**Lattice parameter a and elastic constant C11 of crystals of space group Fm-3m that contain oxygen**

The table lists the lattice parameter a and elastic constant C11 of 11 crystals of space group Fm-3m that contain oxygen, calculated with PET-OMat-S in UPET.

| crystal | a (Å) | C11 (GPa) |
|---|---|---|
| MnZn6O8 | 8.63 | 203.1 |
| Sr2MoPbO6 | 8.61 | 199.6 |
| BaSrHf2O6 | 8.34 | 321.2 |
| Sr2MnBiO6 | 8.21 | 224.4 |
| CaSc2GeO6 | 8.17 | 233.7 |
| TaRuPb2O6 | 8.06 | 289.6 |
| KBaTi2O6 | 8.01 | 277.0 |
| Sr2TaGaO6 | 7.98 | 261.4 |
| Ti2SnPbO6 | 7.92 | 276.7 |
| Ca2CrReO6 | 7.81 | 294.0 |
| WMoO6 | 7.67 | 538.4 |

The lattice parameter a ranges from 7.67 Å for WMoO6 to 8.63 Å for MnZn6O8. Compared pair by pair, the crystal whose elastic constant C11 is higher usually has the smaller lattice parameter a. The tendency does not hold for BaSrHf2O6 and Sr2TaGaO6. Although BaSrHf2O6 has a higher elastic constant C11 (321.2 GPa against 261.4 GPa), its lattice parameter a of 8.34 Å is larger than the 7.98 Å of Sr2TaGaO6.